Table of band gaps for crystals that contain boron

Values of band gaps for 15 crystals that contain boron. They were calculated in SIESTA 5.4.2 with LDA. The crystal structures come from an earlier relaxation with rVV10. The column for mean atomic mass is not computed. It is taken from the chemical formula.

| crystal | structure | mean atomic mass (u) | band gap (eV) |
|---|---|---|---|
| ScBN2 | Cm | 21 | 0.2 |
| AlB5N6 | P-6m2 | 14 | 3.2 |
| AlBAs2 | Amm2 | 47 | 0.6 |
| AlBSb2 | Amm2 | 70 | 0.0 |
| AlBN2 | Pmma | 16 | 2.4 |
| InHgB2C2 | P-3m1 | 60 | 0.0 |
| AlB5N6 | P-62m | 14 | 3.6 |
| BSbN2 | Pmma | 40 | 0.0 |
| AlBN2 | Amm2 | 16 | 2.7 |
| InBN2 | Amm2 | 38 | 0.0 |
| AlB5As6 | P-62m | 44 | 0.5 |
| GaB3Sb2N2 | Pmm2 | 47 | 0.0 |
| AlBP2 | Amm2 | 25 | 0.7 |
| B2AsN | P-6m2 | 28 | 0.0 |
| BSbN2 | Cm | 40 | 0.0 |

A larger band gap mostly goes with a lower mean atomic mass in this table. Compare AlBAs2 with B2AsN. AlBAs2 has the larger band gap (0.6 eV against 0.0 eV), but its mean atomic mass is higher (47 u against 28 u). The mean band gap is 1.7 eV over the 8 crystals that contain aluminium. Over the others it is 0.0 eV. The series AlBN2 (Amm2) 2.7 eV, AlBP2 0.7 eV, AlBAs2 0.6 eV, AlBSb2 0.0 eV replaces one element by the next one down its group. The band gap decreases every time.